For 17 crystals of three elements, I calculated entropy at 298 K and bulk modulus with PET-OMAD-S in UPET 0.3.1, and the table collects them.

| crystal | entropy at 298 K (J/(K·mol of atoms)) | bulk modulus (GPa) |
|---|---|---|
| Ti3InC (Pm-3m) | 24 | 146.72 |
| TiRu4Si3 (Im-3m) | 24 | 249.22 |
| TiPtSi (half-Heusler) | 27 | 179.37 |
| In4BiP3 (I-42m) | 37 | 52.87 |
| Sr2ZnN2 (I4/mmm) | 29 | 70.39 |
| SrCd2P2 (P-3m1) | 37 | 60.86 |
| In2AsP (I-42d) | 36 | 59.41 |
| ZrPtSi (half-Heusler) | 30 | 154.38 |
| BaAgSb (P6_3/mmc) | 48 | 40.81 |
| Sc4AgRh3 (Im-3m) | 34 | 126.62 |
| BaMg2P2 (P-3m1) | 30 | 53.53 |
| Ti3NbH8 (Pm-3m) | 10 | 142.45 |
| NbSiC2 (P-4m2) | 16 | 199.95 |
| NbPdSi (Pnma) | 28 | 191.78 |
| SrAg2Ge2 (I4/mmm) | 42 | 67.49 |
| GaInP2 (P-4m2) | 30 | 70.73 |
| Al3NiRu2 (P-3m1) | 24 | 192.05 |

By and large, the entropy at 298 K is lower for crystals whose bulk modulus is higher. NbPdSi goes against this: its bulk modulus is higher than that of Ti3NbH8 (191.78 GPa against 142.45 GPa), yet its entropy at 298 K is higher, 28 J/(K·mol of atoms) against 10 J/(K·mol of atoms). Of all entries, TiRu4Si3 shows the highest bulk modulus, 249.22 GPa, and BaAgSb the lowest, 40.81 GPa.